Longitudinal speed of sound, elastic constant C44 and minimum optical phonon frequency for a set of crystals of three elements

Listed below are the longitudinal speed of sound, elastic constant C44 and minimum optical phonon frequency of 10 crystals of three elements. None of the values is taken from experiment: each was calculated with PET-OMat-S, with UPET used for the runs.

| crystal | longitudinal speed of sound (km/s) | C44 (GPa) | min. optical phonon at Γ (cm⁻¹) |
|---|---|---|---|
| MgVN2 (P6_3/mmc) | 9.312 | 111 | 140 |
| TiAlC2 (R-3m) | 8.969 | 78 | 215 |
| Ta4VN5 (P-6m2) | 6.792 | 175 | 74 |
| PbZrO3 (cubic perovskite) | 5.748 | 64 | -128 |
| ZrWN (P3m1) | 5.476 | 72 | 101 |
| CoNiSi (half-Heusler) | 5.452 | 24 | 233 |
| TiCu4W (F-43m) | 4.897 | 59 | 96 |
| Ni2PBr (P-4m2) | 4.024 | 6 | 106 |
| InAlSb2 (P3m1) | 3.865 | 18 | 37 |
| ZnSiSb2 (R3m) | 3.734 | 19 | 35 |

The elastic constant C44 and the longitudinal speed of sound are seen to rise together in most cases, so that crystals with a higher elastic constant C44 tend to show a higher longitudinal speed of sound. The trend does not hold for ZnSiSb2 and Ni2PBr: although ZnSiSb2 has the higher elastic constant C44 of the two (19 GPa against 6 GPa), its longitudinal speed of sound of 3.734 km/s is lower than the 4.024 km/s of Ni2PBr. For the 3 crystals that contain nitrogen, the elastic constant C44 averages 119 GPa. The remaining crystals average 38 GPa.

It should be observed that the negative entries in the phonon table stand for imaginary frequencies. Their presence means that the structure is unstable in this form.